For 11 crystals of three elements, the longitudinal speeds of sound were calculated with LDA in CP2K. The values are given below. The mean atomic mass is not a calculated result. It follows from the formula.

```
crystal    structure  longitudinal speed of sound (km/s)  mean atomic mass (u)
TiSiO4         F-43m                               8.963                 23.32
Si3Ge3N8          R3                               9.213                 29.59
Ti2CN         P4/mmm                              10.611                 30.44
ZrGeO4          Cmmm                               8.075                 37.98
KSbO3            R-3                               5.273                 41.77
Si3Ge5Sn2       Imm2                               5.322                 68.48
CdBiO3            R3                               4.373                 73.88
Cd2TeS          R-3m                               3.989                 96.12
PbSnS2        P4/mmm                               4.103                 97.51
ZnCd2Te3        P3m1                               3.464                112.17
Hg4TeS3        I-42m                               3.111                128.27
```

Where the longitudinal speed of sound is higher, the mean atomic mass is mostly lower. An exception is Ti2CN: its longitudinal speed of sound is higher than that of TiSiO4 (10.611 km/s against 8.963 km/s), yet its mean atomic mass is higher (30.44 u against 23.32 u). The longitudinal speed of sound of Ti2CN, 10.611 km/s, is the highest longitudinal speed of sound in the table. At the other end stands Hg4TeS3 with 3.111 km/s. Averaged over the 3 crystals that contain tellurium, the longitudinal speed of sound is 3.521 km/s. Over the remaining crystals it is 6.992 km/s.